### Table of Young's modulus and density for crystals that contain germanium

This table holds calculated Young's modulus and density for 12 crystals that contain germanium. The method is PET-OMAD-S, the program UPET.

```
crystal            Young's modulus (GPa)  density (g/cm³)
Ge3TeSe2 (P2/m)                     78.9             6.07
SiGe5C4 (Cm)                       155.0             5.43
La2CdGe (Amm2)                      45.3             6.79
Si9GeC2 (Cm)                       158.8             2.95
La3Ge2N3O4 (Immm)                  283.2             7.34
Si12GeC3 (Pm)                      134.8             2.88
SiGe3Sn2 (Imm2)                     73.7             5.14
CdGeAs2 (I-42d)                     68.4             5.56
W3MoSi5Ge3 (P4mm)                  365.6             9.99
Ge2SnPb (P3m1)                      49.1             6.50
Ge11Sn3 (Cm)                        77.2             5.44
PdGe (NiAs type)                    86.8             9.00
```

W3MoSi5Ge3 has the highest Young's modulus, 365.6 GPa, and La2CdGe the lowest, 45.3 GPa. No clear link between density and Young's modulus appears in these data. The 3 crystals that contain tin have a mean Young's modulus of 66.7 GPa, the others one of 153.0 GPa.